Computed Fermi velocity and density of states near the Fermi level for crystals that contain copper

Using VASP at the SCAN level, I obtained the Fermi velocity and density of states near the Fermi level of 17 crystals that contain copper, as listed below. Before these calculations, I relaxed the crystal structures with r2SCAN. I obtained the mean atomic mass from the formula of each crystal, not from the calculations.

| crystal | structure | mean Fermi velocity (×10⁵ m/s) | DOS within 0.2 eV of the Fermi level (states/eV per atom) | mean atomic mass (u) |
|---|---|---|---|---|
| CuIrWMo | Pmm2 | 4.188 | 0.6 | 133.9 |
| Cu2AuSb | F-43m | 5.308 | 0.4 | 111.5 |
| CuSbTe2 | R3m | 4.081 | 0.4 | 110.1 |
| In3Cu | Cu3Au type | 12.592 | 0.4 | 102.0 |
| CuTe | zinc blende | 6.455 | 0.7 | 95.6 |
| InCuAg | I4mm | 12.589 | 0.2 | 95.4 |
| CuPbPF | P4/mmm | 10.999 | 0.2 | 80.2 |
| Zn2CuAg | P4/mmm | 12.544 | 0.2 | 75.5 |
| Zn2CuPd | P4/mmm | 8.992 | 0.3 | 75.2 |
| Ga2Cu | CdI2 type | 11.377 | 0.2 | 67.7 |
| NiCu3 | Cmmm | 5.749 | 0.5 | 62.3 |
| MgZn2Cu | P4/mmm | 12.157 | 0.2 | 54.7 |
| CuS | zinc blende | 5.022 | 0.8 | 47.8 |
| Ti2AlCu | Cmmm | 3.202 | 0.9 | 46.6 |
| Ti2AlCu | Pmmm | 3.621 | 0.8 | 46.6 |
| CuO | zinc blende | 2.883 | 1.1 | 39.8 |
| CaCuO2 | P4/mmm | 6.839 | 0.2 | 33.9 |

The Fermi velocity ranges from 2.883 ×10⁵ m/s for CuO up to 12.592 ×10⁵ m/s for In3Cu. The density of states near the Fermi level and the Fermi velocity tend to move in opposite directions: where the density of states near the Fermi level is higher, the Fermi velocity is mostly lower.

Not every pair follows this. For In3Cu the density of states near the Fermi level is 0.4 states/eV per atom and for CaCuO2 it is 0.2 states/eV per atom, so In3Cu has the higher density of states near the Fermi level, yet the Fermi velocity of In3Cu, 12.592 ×10⁵ m/s, is higher than that of CaCuO2, 6.839 ×10⁵ m/s. The same happens for CuTe and CuSbTe2. Of the two, CuTe has the higher density of states near the Fermi level (0.7 states/eV per atom, compared with 0.4 states/eV per atom for CuSbTe2), and still its Fermi velocity, 6.455 ×10⁵ m/s, is higher than the 4.081 ×10⁵ m/s I get for CuSbTe2. I average the Fermi velocity separately: 11.231 ×10⁵ m/s for the 3 crystals that contain zinc, and 6.779 ×10⁵ m/s for the rest.